**Calculated bulk modulus, density and Young's modulus of crystals that contain hafnium**

The table lists the bulk modulus, density and Young's modulus of 7 crystals that contain hafnium, calculated with optB88-vdW in CP2K 2026.2.

```
crystal,bulk modulus (GPa),density (g/cm³),Young's modulus (GPa)
HfVN2 (P-6m2),273,10.5,371
HfB (rock salt),172,11.1,231
HfGeN2 (R-3m),160,8.9,249
HfZn (CsCl type),115,11.2,120
Ba2HfO4 (I4/mmm),114,7.2,158
HfSe2 (Pa-3),89,7.7,94
HfPtS4 (P2/m),40,6.7,58
```

The bulk modulus tends to be higher where the density is higher. Counterexample: HfZn and HfVN2. Density: 11.2 g/cm³ and 10.5 g/cm³. Bulk modulus: 115 GPa and 273 GPa. So HfZn has the higher density and yet the lower bulk modulus. Of all entries, HfZn has the highest density and HfPtS4 the lowest: 11.2 g/cm³ and 6.7 g/cm³.